### Minimum direct gaps for a set of crystals of three elements

The minimum direct gaps in this table were calculated for 12 crystals of three elements with r2SCAN. The calculations were run in VASP 6.6.1. The crystal structures had been relaxed with PBEsol before these calculations. The mean atomic mass is taken from the formula of each crystal, not from the calculations.

| crystal | mean atomic mass (u) | minimum direct gap (eV) |
|---|---|---|
| In3AsP2 (Cc) | 80 | 0.773 |
| LiAsF6 (R-3) | 24 | 5.880 |
| B4Sb3P (P-43m) | 55 | 1.006 |
| Li8SnO6 (R-3) | 18 | 4.906 |
| AlIn3As4 (P3m1) | 84 | 0.597 |
| Na3SbO3 (I-43m) | 34 | 3.428 |
| AlPO4 (P3_121) | 20 | 6.409 |
| HfGeO4 (Pc) | 53 | 4.365 |
| Sc3InO6 (R3) | 35 | 4.625 |
| TlSbI4 (Cmmm) | 139 | 0.849 |
| K2TiCl6 (Fm-3m) | 38 | 2.422 |
| Al3Sb2P (P3m1) | 59 | 0.696 |

AlPO4 shows the largest minimum direct gap in the table (6.409 eV), while the smallest belongs to AlIn3As4 (0.597 eV). As a rule, though with some exceptions, the crystals with the larger minimum direct gaps have the lower mean atomic masses. Not every pair follows the pattern. For TlSbI4 and Al3Sb2P, the minimum direct gaps are 0.849 eV and 0.696 eV, so TlSbI4 has the larger minimum direct gap, yet the mean atomic masses are 139 u and 59 u, and the mean atomic mass of TlSbI4 is the higher one. Among the 5 crystals that contain oxygen, the minimum direct gap averages 4.747 eV, while the others average 1.746 eV.